Calculations with r2SCAN in VASP gave the density and maximum atomic spin moment of 8 crystals of space group F-43m, which are listed in the table.

| crystal | density (g/cm³) | max. spin moment of an atom (μB) |
|---|---|---|
| NaLaTaFeO6 | 6.709 | 4.141 |
| BaLaTiFeO6 | 6.354 | 4.092 |
| LaTiRuSnO6 | 6.855 | 0.801 |
| ErNi4Ag | 10.318 | 2.856 |
| BaSrZrVO6 | 5.870 | 0.979 |
| CaCr4CoO8 | 4.643 | 2.921 |
| NaVAgF6 | 3.329 | 1.019 |
| BaSrNiWO6 | 7.338 | 1.696 |

The density was highest for ErNi4Ag and lowest for NaVAgF6, with values of 10.318 g/cm³ and 3.329 g/cm³. No clear connection between the maximum atomic spin moment and the density appeared in these data.

Calculations of this kind do not show whether a crystal can be made, and some of the crystals here exist only on paper.